Calculated effective electron mass, lattice parameter a and density of crystals of space group P-42m

The following table gives effective electron mass, lattice parameter a and density for 13 crystals of space group P-42m. Each value is a calculated one. The method is r2SCAN, and the program is GPAW 26.7.0.

```
crystal       electron mass (mₑ)   a (Å)  density (g/cm³)
Al4Bi2SbAs                  0.07  6.1337             5.18
CaCdHg6S8                   0.09  5.9785             6.25
AlGaIn2As4                  0.06  5.8745             5.10
In2CdSe4                    0.15  5.8256             5.35
ZnIn2Se4                    0.14  5.7906             5.32
NaLiTiCu2Se4                1.36  5.7790             4.07
Al4SbAsP2                   0.24  5.7001             3.28
ZnIn2S4                     0.20  5.5697             4.19
CaZn6CdS8                   0.20  5.5521             3.88
Zr3HfO8                     0.85  5.0757             7.17
YAl2GaN4                    0.25  4.6112             4.46
Al2GaInN4                   0.22  4.5670             5.13
ScAl2GaN4                   0.31  4.5225             3.98
```

The lattice parameter a and the effective electron mass tend to move in opposite directions. A larger lattice parameter a usually goes with a smaller effective electron mass. An exception is NaLiTiCu2Se4. Its lattice parameter a of 5.7790 Å is larger than the 4.5670 Å of Al2GaInN4. Its effective electron mass of 1.36 mₑ is larger than the 0.22 mₑ of Al2GaInN4. The lattice parameter a of ZnIn2Se4 (5.7906 Å) is close to that of NaLiTiCu2Se4 (5.7790 Å). The effective electron mass is not. It is 0.14 mₑ for ZnIn2Se4 and 1.36 mₑ for NaLiTiCu2Se4. Of all crystals here, NaLiTiCu2Se4 has the largest effective electron mass, with 1.36 mₑ. At the other end is AlGaIn2As4, with 0.06 mₑ.

The calculations say nothing about whether these crystals can be made. Some of them exist only on paper.